We calculated the lattice parameters a of 13 crystals with the zinc-blende structure with BLYP, running the calculations in VASP. The table gathers the results. The mean atomic mass was not calculated in the usual sense. You can get it from the formula alone.

\begin{tabular}{lrr}
\hline
crystal & a (Å) & mean atomic mass (u) \\
\hline
InAs & 6.320 & 94.87 \\
BN & 3.648 & 12.41 \\
BP & 4.594 & 20.89 \\
GaF & 5.756 & 44.36 \\
BeTe & 5.758 & 68.31 \\
NdTe & 7.447 & 135.92 \\
CdS & 6.047 & 72.23 \\
AuW & 5.923 & 190.41 \\
GaP & 5.601 & 50.35 \\
SnTe & 7.383 & 123.16 \\
BAs & 4.881 & 42.87 \\
AlN & 4.427 & 20.49 \\
CdSe & 6.331 & 95.69 \\
\hline
\end{tabular}

Scanning the lattice parameter a column, you will find the largest value for NdTe, at 7.447 Å, and the smallest for BN, at 3.648 Å. Sort the rows by lattice parameter a and the mean atomic mass mostly climbs along with it, so a larger lattice parameter a usually means a higher mean atomic mass. The trend breaks for CdSe and AuW: CdSe has a larger lattice parameter a (6.331 Å, against 5.923 Å for AuW), but the mean atomic mass of CdSe is lower, at 95.69 u against 190.41 u. In BN 3.648 Å, BP 4.594 Å, BAs 4.881 Å, a single element is replaced by the next one down its group each time, and the lattice parameter a goes up with each replacement.